### Point defects in crystals that contain sodium: maximum gap near the Fermi level and defect formation energy

The table lists maximum gap near the Fermi level and defect formation energy for 9 point defects in crystals that contain sodium, calculated with r2SCAN in VASP.

| crystal | crystal structure | defect | max. gap near the Fermi level (eV) | defect formation energy (eV) |
|---|---|---|---|---|
| NaLiNb2O6 | R3 | Li vacancy, cell of 39 atoms | 3.4 | 5.48 |
| ThNa2F6 | P-62m | O interstitial, cell of 28 atoms | 4.2 | 2.42 |
| Na4HgP2 | R-3m | Na vacancy (10-fold site), cell of 27 atoms | 1.2 | 1.99 |
| Na2Cu4S3 | C2/m | Na vacancy (13-fold site), cell of 35 atoms | 0.3 | 1.91 |
| NaH2N | Fddd | H vacancy, cell of 31 atoms | 1.5 | 2.26 |
| Na3AgS2 | Ibam | S-on-Ag antisite, cell of 24 atoms | 2.0 | 1.29 |
| Na2O | antifluorite | Na vacancy, cell of 47 atoms | 2.6 | 0.64 |
| NaTi2BiO6 | R3 | Bi-on-Ti antisite (6-fold site), cell of 40 atoms | 1.3 | 8.28 |
| NaLuSeS | I4_1md | S-on-Se antisite, cell of 32 atoms | 2.4 | -0.38 |

The O interstitial in ThNa2F6 has the largest maximum gap near the Fermi level in the table (4.2 eV), the Na vacancy in Na2Cu4S3 the smallest (0.3 eV). No clear connection between defect formation energy and maximum gap near the Fermi level is apparent here. Neutral defects only. The reference for exchanged atoms is the pure elements.